# Crystals that contain cadmium: longitudinal speed of sound and volume per atom

This report covers 11 crystals that contain cadmium. Their longitudinal speed of sound and volume per atom were obtained from PBE calculations carried out with the unnamed plane-wave code.

| crystal | longitudinal speed of sound (km/s) | volume per atom (Å³) |
|---|---|---|
| Cd3Te2Se (P3m1) | 3.2 | 34.009 |
| Cd3TeSeS (Cm) | 3.5 | 30.442 |
| CdSe (wurtzite) | 3.5 | 29.755 |
| MnCdTe2 (P4/mmm) | 3.5 | 26.763 |
| ZnCd3SeS3 (Amm2) | 4.1 | 25.352 |
| BeCd2Se2S (I-4m2) | 4.2 | 23.941 |
| Be2CdHgS4 (P3m1) | 4.6 | 19.894 |
| ZnCdO2 (P-4m2) | 4.9 | 14.428 |
| ZnCdGe2O6 (R3) | 5.0 | 11.769 |
| Cd2SnO4 (spinel) | 5.1 | 14.402 |
| Be3CdO4 (I-42m) | 7.6 | 8.953 |

The highest longitudinal speed of sound belongs to Be3CdO4 (7.6 km/s), the lowest longitudinal speed of sound to Cd3Te2Se (3.2 km/s). A lower longitudinal speed of sound is usually found in the crystals with a larger volume per atom, although not in every case.

The tendency does not hold for Cd2SnO4 and ZnCdGe2O6. The volume per atom of Cd2SnO4 is larger, 14.402 Å³ compared with 11.769 Å³, but its longitudinal speed of sound, 5.1 km/s, is higher than that of ZnCdGe2O6, 5.0 km/s. Of the crystals in the table, 4 contain oxygen. Their mean longitudinal speed of sound is 5.7 km/s, while the others have a mean of 3.8 km/s.